## Computed minimum direct gap, volume per atom and density of crystals of space group C2/m that contain germanium

I computed minimum direct gap, volume per atom and density for 7 crystals of space group C2/m that contain germanium with r2SCAN+rVV10, using VASP. The results are in the table. The mean atomic mass follows from the formula alone.

```
crystal     minimum direct gap (eV)  mean atomic mass (u)  volume per atom (Å³)  density (g/cm³)
Ge2OF2                         3.63                    40                  15.5              4.3
PdGeS3                         1.68                    55                  21.3              4.3
GeSnO3                         1.18                    48                  13.5              5.9
GeBiSbTe4                      0.57                   131                  31.9              6.8
GeSnSb4Te8                     0.39                   121                  31.9              6.3
PdGeTe3                        0.28                   112                  30.3              6.2
SiGe3                          0.27                    61                  22.0              4.6
```

Averaged over the 3 crystals that contain tellurium, the volume per atom is 31.4 Å³. For the others it is 18.1 Å³. The volume per atom and the mean atomic mass tend to rise together in this table. Ge2OF2 and GeSnO3 go against this. Ge2OF2 has the larger volume per atom (15.5 Å³ against 13.5 Å³), yet its mean atomic mass is lower: 40 u against 48 u.